## Calculated lattice parameter a and density of crystals of space group P-4m2

The table lists the lattice parameter a and density of 10 crystals of space group P-4m2, calculated with MS2 in VASP. Unlike the other columns, the mean atomic mass is not calculated but taken from the formula.

```
crystal  mean atomic mass (u)  a (Å)  density (g/cm³)
Mg2SeS                     40  4.096             2.73
Si3Sn                      51  4.024             3.61
Zn2SeS                     60  3.889             4.80
Ga2SbP                     73  4.064             5.04
Cd2SeS                     84  4.245             5.16
In2SbP                     96  4.390             5.30
GaBAs2                     58  3.644             5.38
CdHgS2                     94  4.182             6.09
Hg2SeS                    128  4.273             7.70
Hf3NbO8                    63  3.560             9.66
```

With 4.390 Å, In2SbP has the largest lattice parameter a in the table, while Hf3NbO8 has the smallest, 3.560 Å. There is a tendency for the mean atomic mass to be higher in crystals whose lattice parameter a is larger. This does not hold for Mg2SeS and Hf3NbO8: Mg2SeS has the larger lattice parameter a of the two, 4.096 Å compared with 3.560 Å, while its mean atomic mass of 40 u is lower than the 63 u of Hf3NbO8. In the series Zn2SeS 3.889 Å, Cd2SeS 4.245 Å, Hg2SeS 4.273 Å, one element is replaced by the next one down its group, and the lattice parameter a increases at every step. Cd2SeS and Hg2SeS differ little in lattice parameter a (4.245 Å against 4.273 Å) but clearly in mean atomic mass (84 u against 128 u).